The calculated lattice parameter a, elastic constant C12 and Debye temperature of a set of crystals with the spinel structure

Using MACE-MPA-0 in MACE 0.3.16, we calculated the lattice parameter a, elastic constant C12 and Debye temperature of 16 crystals with the spinel structure, and the results are collected in the table below. Mean atomic masses come straight from the formulae rather than from the calculations.

```
crystal     a (Å)  C12 (GPa)  elastic Debye temperature (K)  mean atomic mass (u)
Co2CuTe4  10.7450         51                          240.3                 98.83
Lu2HgS4   11.1909         51                          204.5                 96.97
Lu2ZnS4   10.8339         53                          269.9                 77.65
Lu2CdS4   11.1388         55                          225.3                 84.37
CaLu2S4   11.3000         55                          200.0                 74.04
V2ZnSe4   10.6368         56                          237.8                 69.02
V2HgS4    10.4145         56                          282.5                 61.53
CuRh2Te4  11.0655         63                          196.6                111.40
FeCo2S4    9.2909         99                          491.5                 43.14
Mg2ZrO4    8.7198        105                          527.3                 29.12
ZnIn2O4    9.0457        106                          419.5                 51.29
Sc2CdO4    9.0652        113                          459.1                 38.05
HfZn2O4    8.7739        120                          363.8                 53.32
TiNi2O4    8.4344        121                          573.5                 32.75
Ti2CoO4    8.5241        131                          475.7                 31.24
Ge2SiN4    8.1292        143                          902.5                 32.77
```

Where the elastic constant C12 is higher, the lattice parameter a is usually smaller. One pair that breaks the pattern is Lu2CdS4 and Co2CuTe4. Although Lu2CdS4 has a higher elastic constant C12 (55 GPa, compared with 51 GPa for Co2CuTe4), its lattice parameter a is larger (11.1388 Å, compared with 10.7450 Å).

Sc2CdO4 and Mg2ZrO4 break the pattern too: Sc2CdO4 has the higher elastic constant C12 (113 GPa against 105 GPa), yet its lattice parameter a, at 9.0652 Å, is larger than that of Mg2ZrO4 (8.7198 Å). Down the group, in Lu2ZnS4 53 GPa, Lu2CdS4 55 GPa, Lu2HgS4 51 GPa, the elastic constant C12 rises and falls rather than following a steady course.